The table covers 6 crystals of space group P-3m1 that contain platinum. Its columns give the band gap and lattice parameter a, as calculated with SCAN in VASP 6.6.1.

| crystal | band gap (eV) | a (Å) |
|---|---|---|
| Ag2PtF6 | 2.290 | 5.613 |
| K2PtF6 | 3.225 | 5.735 |
| Na2PtF6 | 2.951 | 5.566 |
| Cs2PtF6 | 3.348 | 6.196 |
| Ga3Pt2 | 0.000 | 4.185 |
| Rb2PtF6 | 3.305 | 5.915 |

The table shows a tendency. The larger the lattice parameter a, the larger the band gap, in most cases. Ag2PtF6 goes against this tendency when set beside Na2PtF6. Its lattice parameter a is larger (5.613 Å against 5.566 Å). Its band gap is smaller (2.290 eV against 2.951 eV).

In the series Na2PtF6 5.566 Å, K2PtF6 5.735 Å, Rb2PtF6 5.915 Å, Cs2PtF6 6.196 Å, one element moves down its group. The lattice parameter a rises at each step. Cs2PtF6 has the largest lattice parameter a in the table (6.196 Å). The smallest belongs to Ga3Pt2 (4.185 Å).